**Net spin moments per atom of selected crystals of space group Pmn2_1**

Using LAK within VASP 6.6.1, we calculated the net spin moments per atom of 8 crystals of space group Pmn2_1. The results are collected in the table. The crystal structures were relaxed beforehand with PBEsol. The mean atomic mass is fixed by the chemical formula and therefore does not depend on the calculations.

\begin{tabular}{lrr}
\hline
crystal & mean atomic mass (u) & net moment per atom (μB) \\
\hline
FeCoB2 & 34.10 & 0.69 \\
HfVO4 & 48.90 & 0.17 \\
MgCoO2 & 28.81 & 0.75 \\
FeBiI & 130.58 & 0.66 \\
FeIr2MoB2 & 92.98 & 0.36 \\
VNiSiGe & 52.59 & 0.26 \\
TiSiN & 29.99 & 0.32 \\
Co4SiGe & 56.07 & 0.57 \\
\hline
\end{tabular}

Of all entries, MgCoO2 shows the largest net spin moment per atom, 0.75 μB, whereas the net spin moment per atom of HfVO4, 0.17 μB, is the smallest. For the crystals listed, the mean atomic mass shows no evident dependence on the net spin moment per atom. The mean net spin moment per atom is 0.67 μB for the 3 crystals that contain cobalt and 0.35 μB for all others.